For 9 point defects in crystals that contain selenium, the maximum shift of a host atom and outward shift of the neighbours were calculated with rev-vdW-DF2 using Quantum ESPRESSO, and the results are given below.

| crystal | crystal structure | defect | max. shift of a host atom (Å) | mean outward shift of neighbours (Å) |
|---|---|---|---|---|
| WMoTe3Se | P3m1 | Te vacancy (site 3 of 3), cell of 23 atoms | 0.26 | -0.21 |
| WMo3Se8 | Pmm2 | Se vacancy (site 2 of 4), cell of 23 atoms | 0.05 | -0.04 |
| GeBi2Te2Se2 | R3m | Se-on-Bi antisite (site 1 of 2), cell of 28 atoms | 0.21 | 0.05 |
| Mo2TeSe3 | P3m1 | Se vacancy (site 1 of 3), cell of 23 atoms | 0.04 | -0.04 |
| TaWSe4 | P-6m2 | W-on-Se antisite (next to 3 W), cell of 24 atoms | 0.20 | -0.19 |
| WMoTe2Se2 | P3m1 | W-on-Mo antisite, cell of 24 atoms | 0.01 | 0.00 |
| TiMoTe2Se2 | P-6m2 | Ti vacancy, cell of 23 atoms | 0.04 | 0.02 |
| NbW2MoSe8 | P-6m2 | Mo-on-W antisite, cell of 36 atoms | 0.01 | 0.00 |
| TiMoTe3Se | P3m1 | Se vacancy, cell of 23 atoms | 0.90 | 0.37 |

From these values, no systematic dependence of the maximum shift of a host atom on the outward shift of the neighbours can be identified.